### Minimum direct gap and mean nearest-neighbour distance of films with (100) faces

Calculations with PBE in GPAW 26.7.0 provide the minimum direct gap and mean nearest-neighbour distance of the 13 films with (100) faces shown in the table below.

<table>
<tr><th>crystal</th><th>crystal structure</th><th>film</th><th>minimum direct gap (eV)</th><th>mean nearest-neighbour distance (Å)</th></tr>
<tr><td>CsLiBr2(100)</td><td>P4/nmm</td><td>13.1 Å</td><td>4.22</td><td>2.8195</td></tr>
<tr><td>ZnCd4Te5(100)</td><td>Imm2</td><td>4.6 Å</td><td>1.99</td><td>2.7086</td></tr>
<tr><td>Na4AgCl5(100)</td><td>Immm</td><td>4.0 Å</td><td>3.60</td><td>2.6205</td></tr>
<tr><td>NaBiS2(100)</td><td>Fdd2</td><td>4.1 Å</td><td>2.35</td><td>2.5842</td></tr>
<tr><td>In5AsP4(100)</td><td>Imm2</td><td>8.5 Å</td><td>1.13</td><td>2.5615</td></tr>
<tr><td>GaInAs2(100)</td><td>C2</td><td>14.8 Å</td><td>0.56</td><td>2.5343</td></tr>
<tr><td>GaAlAs2(100)</td><td>P-4m2</td><td>10.2 Å</td><td>1.30</td><td>2.4733</td></tr>
<tr><td>Al3AsP2(100)</td><td>I-4m2</td><td>9.9 Å</td><td>1.15</td><td>2.3801</td></tr>
<tr><td>Al5AsP4(100)</td><td>I-4</td><td>17.6 Å</td><td>1.05</td><td>2.3749</td></tr>
<tr><td>LiBeP(100)</td><td>P4/nmm</td><td>3.6 Å</td><td>1.84</td><td>2.2156</td></tr>
<tr><td>ZrO2(100)</td><td>P4_2/nmc</td><td>9.1 Å</td><td>3.07</td><td>2.0587</td></tr>
<tr><td>HfO2(100)</td><td>Pca2_1</td><td>7.9 Å</td><td>4.07</td><td>2.0137</td></tr>
<tr><td>Nb2O5(100)</td><td>C2/m</td><td>12.9 Å</td><td>2.36</td><td>1.8497</td></tr>
</table>

In these data, knowledge of the mean nearest-neighbour distance gives little indication of the minimum direct gap.